**Calculated densities for crystals of two elements**

Calculations with SVWN5, run in VASP, gave the densities of 13 crystals of two elements, which are listed in the table. No calculation was needed for the mean atomic mass, which followed from the formula.

```
crystal    structure  mean atomic mass (u)  density (g/cm³)
CdS      zinc blende                  72.2             5.00
BAs      zinc blende                  42.9             5.34
PbO           P4/nmm                 111.6             9.68
BP       zinc blende                  20.9             3.05
ZnS      zinc blende                  48.7             4.34
GaSb     zinc blende                  95.7             5.74
GaN         wurtzite                  41.9             6.30
TiO2        I4_1/amd                  26.6             4.00
HfO2          Pca2_1                  70.2            10.99
ZnS           P6_3mc                  48.7             4.35
SnSe            Pnma                  98.8             6.52
EuS        rock salt                  92.0             6.88
AlN      zinc blende                  20.5             3.32
```

In this set, the density was highest for HfO2, with 10.99 g/cm³, and lowest for BP, with 3.05 g/cm³. Crystals with a higher mean atomic mass mostly had a higher density as well. The tendency did not hold for CdS and GaN. Although the mean atomic mass of CdS was higher (72.2 u, compared with 41.9 u), its density came out lower (5.00 g/cm³, compared with 6.30 g/cm³). Since density is mean atomic mass over volume per atom, the larger volume per atom of CdS (24.0 Å³, compared with 11.0 Å³ for GaN) made it the less dense of the two despite its heavier atoms. GaSb and HfO2 were a further exception: GaSb had the higher mean atomic mass of the two (95.7 u against 70.2 u), yet its density was lower than that of HfO2 (5.74 g/cm³ against 10.99 g/cm³). Although the atoms of GaSb were heavier, it was the less dense of the two because they took up more room, with a volume per atom of 27.7 Å³ against 10.6 Å³ for HfO2. Among the crystals in the table, 3 contain oxygen. Their mean density came to 8.22 g/cm³, while the remaining crystals averaged 5.08 g/cm³.